For 11 sheets that contain iodine, we calculated the effective hole mass, band gap, effective electron mass and energy above the bulk with r2SCAN+D3(BJ), using VASP. The results are collected in the table below.

| crystal | form | hole mass (mₑ) | band gap (eV) | electron mass (mₑ) | energy above the bulk (J/m²) |
|---|---|---|---|---|---|
| BiI3 | single layer | 1.6 | 2.92 | 0.4 | 0.174 |
| SbI3 | single layer | 1.4 | 2.45 | 0.4 | 0.184 |
| PbI2 | single layer | 1.2 | 2.97 | 0.3 | 0.165 |
| BiTeI | 3 layers | 0.9 | 1.02 | 0.3 | 0.270 |
| MgI2 | 2 layers | 0.7 | 4.23 | 0.4 | 0.193 |
| CdI2 | 2 layers | 0.6 | 2.79 | 0.5 | 0.193 |
| HgI2 | 3 layers | 0.6 | 1.73 | 0.3 | 0.207 |
| CuI | 5 layers | 0.5 | 2.16 | 0.2 | 0.307 |
| MgZnI4 | single layer | 0.5 | 2.53 | 0.4 | 0.197 |
| Hg3AsSe3SI | 3 layers | 0.5 | 0.98 | 0.3 | 0.428 |
| ZrIN | single layer | 0.3 | 1.77 | 0.3 | 0.245 |

The largest effective hole mass in the table belongs to BiI3 (1.6 mₑ), and the smallest to ZrIN (0.3 mₑ). Crystals with a higher energy above the bulk tend to have a smaller effective hole mass, although the trend is not strict. Compared with MgZnI4, BiTeI has a higher energy above the bulk (0.270 J/m² versus 0.197 J/m²) but an effective hole mass that is larger (0.9 mₑ versus 0.5 mₑ), contrary to the general tendency.